The ionisation energy and minimum direct gap shown here for 20 films with (11-20) faces come from r2SCAN+rVV10 calculations run in VASP 6.6.1. These calculations start from structures that were relaxed with PBEsol beforehand.

```
crystal,crystal structure,film,ionisation energy (eV),minimum direct gap (eV)
LiGaS2(11-20),–,"8 Å, S at the surface",6.37,2.57
Li2Ga2TeS3(11-20),–,"8 Å, Te at the surface",6.05,2.09
MgO(11-20),wurtzite,9.9 Å,5.95,3.69
GaAlN2(11-20),R3m,9.4 Å,5.95,2.58
Al3Ga2AsP4(11-20),R3m,7.8 Å,5.78,1.80
Mg3Zn5Sn2O10(11-20),–,"8 Å, Sn at the surface",5.59,2.29
Al2CO(11-20),P-6m2,6.9 Å,5.45,2.87
AlGaInAs3(11-20),P3m1,8.2 Å,5.35,1.60
In2SbP(11-20),P3m1,6.6 Å,5.23,1.25
Al2SbP(11-20),R3m,10.3 Å,5.19,1.04
AlBN2(11-20),P3m1,4.3 Å,5.15,2.42
MgZnO2(11-20),–,"8 Å, Mg at the surface",4.85,1.36
LiSbTe2(11-20),P-3m1,8.5 Å,4.83,0.75
Si6SnC(11-20),R3m,3.7 Å,4.82,0.61
GeSnTeSe(11-20),R3m,8.3 Å,4.78,0.85
KBiS2(11-20),R-3m,10.2 Å,4.51,1.44
NiTeSe(11-20),P3m1,3.7 Å,4.46,0.72
Sc2CS(11-20),P3m1,5.6 Å,3.61,1.27
BaHfN2(11-20),R3m,9.1 Å,2.97,0.66
SrCaO2(11-20),P-6m2,8.5 Å,2.48,1.28
```

There is a general tendency here: the ionisation energy is mostly higher where the minimum direct gap is larger. SrCaO2(11-20) doesn't follow this tendency: its minimum direct gap is larger than that of Si6SnC(11-20) (1.28 eV against 0.61 eV), yet its ionisation energy is lower (2.48 eV against 4.82 eV). The minimum direct gap ranges from 0.61 eV for Si6SnC(11-20) up to 3.69 eV for MgO(11-20). In2SbP(11-20) and Sc2CS(11-20) have nearly the same minimum direct gap (1.25 eV and 1.27 eV), but clearly different values of ionisation energy: 5.23 eV and 3.61 eV.